For 6 point defects in crystals that contain potassium, the table gives gap between filled and empty levels and maximum atomic spin moment as calculated with WC in SIESTA 5.4.2. All structures come from an earlier relaxation with PBEsol, a different method.

| crystal | crystal structure | defect | gap between filled and empty levels (eV) | max. spin moment of an atom (μB) |
|---|---|---|---|---|
| K6MnO4 | P6_3mc | O vacancy (8-fold site), cell of 43 atoms | 0.0 | 4.135 |
| K2S | antifluorite | K vacancy, cell of 23 atoms | 0.0 | 0.182 |
| RbKTiCl6 | F-43m | V-doped, cell of 36 atoms | 0.0 | 0.992 |
| K2MnF4 | I4/mmm | H interstitial, cell of 29 atoms | 0.3 | 4.516 |
| K2PtF6 | P-3m1 | F interstitial, cell of 28 atoms | 0.5 | 0.425 |
| K9Te3H2F | P-3m1 | Cl-doped, cell of 30 atoms | 0.5 | 0.196 |

In this table the gap between filled and empty levels and the maximum atomic spin moment show no clear relation. Of the crystals in the table, the H interstitial in K2MnF4 has the largest maximum atomic spin moment, 4.516 μB, and the K vacancy in K2S the smallest maximum atomic spin moment, 0.182 μB.